## Listing of band gap, electron affinity and ionisation energy for films with (10-10) faces

We calculate band gap, electron affinity and ionisation energy for 9 films with (10-10) faces with PBE0@PBE, using GPAW, and list them below. The crystal structures come from an earlier relaxation with PBEsol.

| crystal | crystal structure | film | band gap (eV) | electron affinity (eV) | ionisation energy (eV) |
|---|---|---|---|---|---|
| KSnAs(10-10) | – | 7 Å, As at the surface | 1.535 | 2.27 | 3.8 |
| K2Sn2SbAs(10-10) | – | 7 Å, Sb at the surface | 1.397 | 2.56 | 4.0 |
| Mg6Te5Se(10-10) | P-3m1 | 7.1 Å | 2.366 | 2.69 | 5.1 |
| Ga3AsP2(10-10) | – | 10 Å, As at the surface | 2.315 | 3.16 | 5.5 |
| MgZnO2(10-10) | R-3m | 4.3 Å | 3.295 | 2.62 | 5.9 |
| ZnTe(10-10) | wurtzite | 14.8 Å | 3.183 | 2.81 | 6.0 |
| CdS(10-10) | wurtzite | 10.7 Å | 3.089 | 3.85 | 6.9 |
| BeO(10-10) | wurtzite | 4.7 Å | 7.769 | 0.84 | 8.6 |
| SnO2(10-10) | P3_121 | 10.6 Å | 3.571 | 5.84 | 9.4 |

The highest ionisation energy belongs to SnO2(10-10) (9.4 eV), the lowest to KSnAs(10-10) (3.8 eV). Across the table, ionisation energies and band gaps mostly rise together. Compare CdS(10-10) with MgZnO2(10-10): the ionisation energy of CdS(10-10) is higher at 6.9 eV (against 5.9 eV), but its band gap of 3.089 eV is smaller than the 3.295 eV of MgZnO2(10-10). Crystals that contain oxygen (3 in the table) average 8.0 eV in ionisation energy, against 5.2 eV for the others.